The table lists the band gap, electron affinity and ionisation energy of 12 films that contain boron. All values were calculated with HSE06@PBE in GPAW. Before these calculations, all structures were relaxed with PBE.

```
crystal          crystal structure                     film  band gap (eV)  electron affinity (eV)  ionisation energy (eV)
AlGaB2N4(11-20)               P3m1                    7.2 Å           3.29                     2.6                    5.92
GaBPN(11-20)                   R3m                    4.8 Å           1.37                     4.5                    5.82
InBSbP(11-20)                 P3m1                    7.9 Å           1.33                     3.7                    4.98
AlB2AsP2(11-20)               P3m1                    8.7 Å           1.21                     4.3                    5.56
AlB2N3(010)                     Cm                    7.9 Å           3.61                     2.4                    5.97
CaPbB4C4(100)                 I422                   10.8 Å           1.04                     3.8                    4.85
CsNa2BO3(100)                 Pmmn                    8.8 Å           3.33                     2.0                    5.36
Al2B5N7(110)                     –   9 Å, Al at the surface           1.39                     2.4                    3.78
AlB2SbP2(11-20)               P3m1                    7.2 Å           0.97                     4.2                    5.20
BN(110)                zinc blende                   11.5 Å           3.95                     3.6                    7.59
NbBO4(110)                I4_1/amd                    8.9 Å           4.69                     4.4                    9.12
B3AsP2(110)                      –  10 Å, As at the surface           1.29                     4.3                    5.63
```

The table shows a tendency. A higher ionisation energy usually comes with a larger band gap. Compare AlB2AsP2(11-20) with Al2B5N7(110). AlB2AsP2(11-20) has the higher ionisation energy of the two, 5.56 eV against 3.78 eV. Its band gap is still smaller, 1.21 eV against 1.39 eV. This pair is an exception. Sorted by ionisation energy, the table starts with Al2B5N7(110) at 3.78 eV. It ends with NbBO4(110) at 9.12 eV.